The following table holds calculated maximum gap near the Fermi level, distance to the site's neighbours and change in volume per atom for 10 point defects in crystals that contain carbon. VASP 6.6.1 was used with PBEsol for all of them.

| crystal | crystal structure | defect | max. gap near the Fermi level (eV) | mean distance to neighbours (Å) | change in volume (%) |
|---|---|---|---|---|---|
| Na2PdC2 | P-3m1 | Mg-doped, −1.2% biaxial strain in the (0001) plane, cell of 30 atoms | 0.60 | 2.36 | -0.281 |
| SiC | wurtzite | Sn-doped, cell of 48 atoms | 2.14 | 2.10 | 1.896 |
| CsY2AsC | P4mm | N-doped, cell of 30 atoms | 0.33 | 2.39 | -1.249 |
| CO2 | Ima2 | 12.5% P | 2.27 | 1.94 | 16.312 |
| LiC | Immm | Ca-doped, cell of 32 atoms | 2.82 | 2.52 | 4.217 |
| Si7SnC8 | R3m | 12.5% N | 0.59 | 2.06 | -0.965 |
| TiSiC2 | P6_3mc | Sc-doped, cell of 32 atoms | 0.67 | 2.13 | 1.325 |
| Si5SnC6 | Pm | P-doped, cell of 24 atoms | 0.69 | 1.85 | -0.938 |
| Si4SnC5 | R3m | 5% N | 0.77 | 1.95 | -0.585 |
| SnC | P6_3mc | 6.25% B | 0.63 | 2.20 | 0.850 |

Crystals with a larger change in volume per atom mostly have a larger maximum gap near the Fermi level as well. The tendency does not hold for Mg-doped Na2PdC2 and P-doped Si5SnC6. The change in volume per atom of Mg-doped Na2PdC2 is -0.281 %, that of P-doped Si5SnC6 is -0.938 %. The maximum gap near the Fermi level of Mg-doped Na2PdC2 is 0.60 eV, that of P-doped Si5SnC6 is 0.69 eV, so it is smaller for Mg-doped Na2PdC2. Compare Sc-doped TiSiC2 with Si4SnC5 with 5% N. The change in volume per atom is 1.325 % for Sc-doped TiSiC2 and -0.585 % for Si4SnC5 with 5% N. Sc-doped TiSiC2 thus has the larger change in volume per atom. Its maximum gap near the Fermi level is nevertheless smaller, with 0.67 eV versus 0.77 eV. This is another exception. CO2 with 12.5% P has the largest change in volume per atom, with 16.312 %. N-doped CsY2AsC has the smallest, with -1.249 %.